For 20 crystals of two elements we have calculated the elastic constant C11, elastic constant C13, minimum optical phonon frequency and mean nearest-neighbour distance with MACE-MPA-0, using MACE 0.3.16, and the results are collected in the following table.

| crystal | structure | C11 (GPa) | C13 (GPa) | min. optical phonon at Γ (cm⁻¹) | mean nearest-neighbour distance (Å) |
|---|---|---|---|---|---|
| Fe2Ni3 | I4/mmm | 318.33 | 147 | 109.81 | 2.503 |
| V2N | rutile | 301.75 | 192 | 31.97 | 1.962 |
| NbPt | NiAs type | 166.68 | 106 | 52.13 | 2.695 |
| Ta2B | CdI2 type | 409.62 | 213 | 103.90 | 2.259 |
| SnO2 | P4_2/mnm | 218.84 | 130 | 112.31 | 2.086 |
| GeSe2 | I-42d | 32.94 | 16 | 42.14 | 2.398 |
| MoC | WC type | 548.37 | 258 | 441.31 | 2.193 |
| AlW2 | P4_2/mnm | 394.69 | 150 | 24.44 | 2.562 |
| Re3P | I-42m | 548.62 | 289 | -30.45 | 2.404 |
| Ta3Cu4 | I4/mmm | 220.90 | 137 | 51.47 | 2.630 |
| Ti2N | rutile | 303.75 | 128 | 99.31 | 2.072 |
| CoCu | WC type | 278.46 | 74 | 109.63 | 2.500 |
| SiGe9 | R3m | 139.98 | 38 | 49.03 | 2.454 |
| PdS | NiAs type | 72.78 | 103 | 60.38 | 2.560 |
| Y3Ag2 | P4/mbm | 57.46 | 41 | 31.41 | 3.096 |
| NiPd | NiAs type | 262.21 | 109 | 71.34 | 2.632 |
| Mo3Sb2 | R-3m | 134.37 | 71 | 52.20 | 2.729 |
| Al4Rh | R-3m | 146.34 | 63 | 74.77 | 2.640 |
| AlN | wurtzite | 360.65 | 90 | 222.33 | 1.905 |
| MnFe2 | CdI2 type | 275.72 | 14 | 124.06 | 2.452 |

The elastic constant C11 is highest for Re3P, where it reaches 548.62 GPa, and lowest for GeSe2, where it comes to 32.94 GPa. On the whole, crystals with a higher elastic constant C11 also tend to have a higher elastic constant C13, although the trend is not without exceptions.

Looking closely, MnFe2 and PdS do not fit the pattern. The elastic constant C11 is 275.72 GPa for MnFe2 and 72.78 GPa for PdS, while the elastic constant C13 is 14 GPa for MnFe2 and 103 GPa for PdS, so the elastic constant C13 of MnFe2 is lower. A further exception appears when we compare AlN with Ta3Cu4. Although AlN has a higher elastic constant C11 than Ta3Cu4, 360.65 GPa as opposed to 220.90 GPa, its elastic constant C13 is lower, at 90 GPa compared with 137 GPa. The phonon table uses negative numbers to mark imaginary frequencies. Wherever such a value appears, the structure is not stable in this form.